For 12 chlorine-doped crystals we calculated the substitution energy, change in volume per atom, maximum gap near the Fermi level and distance to the site's neighbours with LDA, using VASP. The results are collected in the table below.

```
crystal	crystal structure	defect	substitution energy (eV)	change in volume (%)	max. gap near the Fermi level (eV)	mean distance to neighbours (Å)
Si2N2O	Cmc2_1	Cl-doped, cell of 30 atoms	6.69	3.65	3.9	2.205
MgSiO3	C2/m	Cl-doped, cell of 30 atoms	6.31	6.43	3.8	2.316
Ta2O5	Cmmm	Cl-doped, cell of 28 atoms	3.52	2.49	2.3	2.436
Mg4Se3S	R3m	Cl-doped, cell of 32 atoms	0.85	0.18	2.3	2.612
ZnS	R3m	Cl-doped, cell of 24 atoms	1.81	2.37	2.0	2.488
Zn4SeS3	P3m1	Cl-doped, cell of 32 atoms	1.66	1.74	1.5	2.517
ZnCdSeS	R3m	Cl-doped, cell of 28 atoms	0.78	1.56	1.0	2.615
BaSnO3	cubic perovskite	Cl-doped, cell of 40 atoms	3.61	4.48	0.9	2.374
Zn2CdSe3	P3m1	Cl-doped, cell of 24 atoms	0.37	0.87	0.7	2.616
MgZnCd4Se6	Pm	Cl-doped, cell of 24 atoms	0.34	1.16	0.7	2.697
Sn4SeS7	R3m	Cl-doped, cell of 24 atoms	-0.58	0.21	0.7	2.739
Ba2SrSn3O9	P-3m1	Cl-doped, cell of 30 atoms	3.19	5.98	0.6	2.510
```

At 2.739 Å, the distance to the site's neighbours of Cl-doped Sn4SeS7 is the largest in the set. The smallest value, 2.205 Å, belongs to Cl-doped Si2N2O. A larger distance to the site's neighbours is, on the whole, accompanied by a lower substitution energy. This tendency is not without exceptions. Cl-doped Ba2SrSn3O9 has a larger distance to the site's neighbours than Cl-doped ZnS (2.510 Å against 2.488 Å), yet its substitution energy is higher (3.19 eV against 1.81 eV). The mean distance to the site's neighbours is 2.633 Å for the 6 crystals that contain selenium and 2.388 Å for those that do not.

In each case the defect carries no charge, and the energy is referenced to exchange of atoms with the pure elements.